### Volume per atom, density and formation energy in crystals that contain nickel from calculations

I calculated the volume per atom, density and formation energy of 11 crystals that contain nickel with PBE. The program used was VASP 6.6.1. The results are collected in the table.

| crystal | volume per atom (Å³) | density (g/cm³) | formation energy (eV/atom) |
|---|---|---|---|
| Al6NiRh2Ru3 (Immm) | 13.26 | 7.616 | -0.8466 |
| NiPd5Si2Ge (Amm2) | 14.31 | 9.280 | -0.5858 |
| CoNi3Si8 (Pm-3m) | 13.18 | 4.826 | -0.4095 |
| Ni3RuSi2Ge2 (Pm) | 13.37 | 7.432 | -0.3876 |
| Ni2Pt2SiGe (P-6m2) | 13.33 | 12.627 | -0.3496 |
| Ni3PdGe4 (Pm) | 14.48 | 8.216 | -0.3279 |
| CoNi2Cu3P3 (Amm2) | 11.90 | 7.131 | -0.2601 |
| Mn6FeNi7 (P4/mmm) | 12.32 | 7.664 | -0.0268 |
| Ni4CuAg7Sn4 (Pm) | 16.91 | 9.380 | 0.0229 |
| KNi2Hg9 (P6/mmm) | 25.03 | 10.844 | 0.0291 |
| Cd2Ni6HgPb3 (P-6m2) | 18.40 | 10.523 | 0.0358 |

The largest volume per atom in the table belongs to KNi2Hg9 (25.03 Å³). The smallest volume per atom belongs to CoNi2Cu3P3 (11.90 Å³). In most cases, a larger volume per atom goes with a higher density.

The trend does not hold for Ni3PdGe4 and Ni2Pt2SiGe. Ni3PdGe4 has a volume per atom of 14.48 Å³, while Ni2Pt2SiGe has 13.33 Å³. However, Ni3PdGe4 has a density of 8.216 g/cm³, which is lower than the 12.627 g/cm³ of Ni2Pt2SiGe. The density follows from two numbers. One is the mean atomic mass in u. The other is the volume per atom in Å³. Their quotient, times 1.6605, is the density in g/cm³. Compare Al6NiRh2Ru3 and Ni2Pt2SiGe. Their volume per atom is almost the same, 13.26 Å³ and 13.33 Å³. Their density is not, with 7.616 g/cm³ for Al6NiRh2Ru3 and 12.627 g/cm³ for Ni2Pt2SiGe.